**Minimum direct gaps of crystals of three elements**

The table below lists the minimum direct gaps of 9 crystals of three elements, calculated with r2SCAN in VASP. Geometries were taken from a previous relaxation with PBEsol. No calculation is needed for the mean atomic mass, which is fixed by the formula of each crystal.

```
crystal    structure  minimum direct gap (eV)  mean atomic mass (u)
Ga4AsP3           Cm                      1.8                  55.8
LuNbO4          P2_1                      3.3                  55.3
In2IBr          Amm2                      1.2                 109.1
In3IO4        P4/mmm                      0.6                  66.9
HfTiO4        P2_1/m                      4.1                  48.4
ZnSnO2        P2_1/m                      1.7                  54.0
NaClO3         P2_13                      6.2                  21.3
AlHO2           Pa-3                      6.4                  15.0
Ga3In2As5        R3m                      0.2                  81.3
```

A larger minimum direct gap mostly goes together with a lower mean atomic mass in this table. A counterexample is given by Ga4AsP3 and ZnSnO2. Although Ga4AsP3 has the larger minimum direct gap (1.8 eV against 1.7 eV), a higher mean atomic mass is obtained for it (55.8 u against 54.0 u). Of all entries, AlHO2 has the largest minimum direct gap, at 6.4 eV, while Ga3In2As5 has the smallest minimum direct gap, at 0.2 eV. The 3 crystals that contain indium have a mean minimum direct gap of 0.7 eV. For the remaining crystals it is 3.9 eV.